## Calculated elastic constant C11, elastic constant C12, volume per atom and elastic constant C33 of crystals that contain yttrium

The 13 crystals that contain yttrium in the table below were treated with PET-OMAD-S in UPET 0.3.1, and their calculated elastic constant C11, elastic constant C12, volume per atom and elastic constant C33 are listed.

```
crystal             C11 (GPa)  C12 (GPa)  volume per atom (Å³)  C33 (GPa)
YRu3B2 (P6/mmm)           345      191.1                 12.84      381.1
YAsO4 (I4_1/a)            252      140.4                 11.67      212.9
YRu2P2 (I4/mmm)           301      131.9                 15.23      256.0
Y3Sc2GaN6 (P3m1)          326      126.1                 12.39      355.1
YGa3In2N6 (P3m1)          219      107.1                 13.82      265.7
YNb (WC type)              97       87.2                 22.56      147.0
YScIn2N4 (P4/mmm)         333       72.6                 12.74      297.5
Y4InPd4Bi (P4/m)          126       65.9                 21.66      110.9
YGaSn (P-62m)              84       61.4                 22.70       88.8
Y2Sc2AlN5 (I4/mmm)        367       60.8                 12.10      395.3
Y2TlP3 (P-6m2)            116       51.0                 22.71      156.8
LuYAl6 (P4/mmm)           137       35.4                 18.50      135.6
YTlS2 (R-3m)               88       26.7                 25.03       88.7
```

In general, the elastic constant C11 tends to be lower where the volume per atom is larger. This tendency is not without exceptions. YRu3B2 has a larger volume per atom than YAsO4 (12.84 Å³ against 11.67 Å³), yet its elastic constant C11 is higher (345 GPa against 252 GPa). Averaged over the 4 crystals that contain nitrogen, the volume per atom is 12.76 Å³. For the other crystals the mean is 19.21 Å³.